## Survey of crystals of space group I4/mmm: density, volume per atom and elastic constant C12

Calculations with PBEsol in GPAW 26.7.0 give the density, volume per atom and elastic constant C12 of the 17 crystals of space group I4/mmm listed below. The mean atomic mass is not a calculated result. It follows directly from the formula.

```
crystal,density (g/cm³),volume per atom (Å³),C12 (GPa),mean atomic mass (u)
TaMo2,12.9,16.011,160.10,124
NbP2,6.1,13.971,103.57,52
YSc2InN4,5.9,12.339,98.45,44
ZrPb3,11.4,25.881,98.38,178
Ba2TiO4,6.1,15.102,78.07,55
WAs2,10.4,17.687,73.32,111
SrCa2F6,3.7,14.181,66.25,31
SnPb2SeS2,7.3,25.759,62.45,113
Ba2ZrO4,6.1,16.640,56.87,61
MgPb2SeS2,6.7,24.028,52.25,97
Ca2PbN2,6.1,17.077,45.32,63
Ga3SbS4,5.0,19.240,41.55,57
CaC2,2.3,15.391,32.81,21
Li3In,3.1,18.040,27.97,34
Ca4As2O,3.5,22.223,22.43,47
Ca,1.6,40.442,20.93,40
K2MgH2F2,2.2,15.423,19.66,20
```

As a rule, though not without exceptions, a higher elastic constant C12 goes with a higher density in this table. YSc2InN4 and SnPb2SeS2 go against the tendency. With 98.45 GPa against 62.45 GPa, the elastic constant C12 of YSc2InN4 is higher, while its density, 5.9 g/cm³, is lower than that of SnPb2SeS2, 7.3 g/cm³.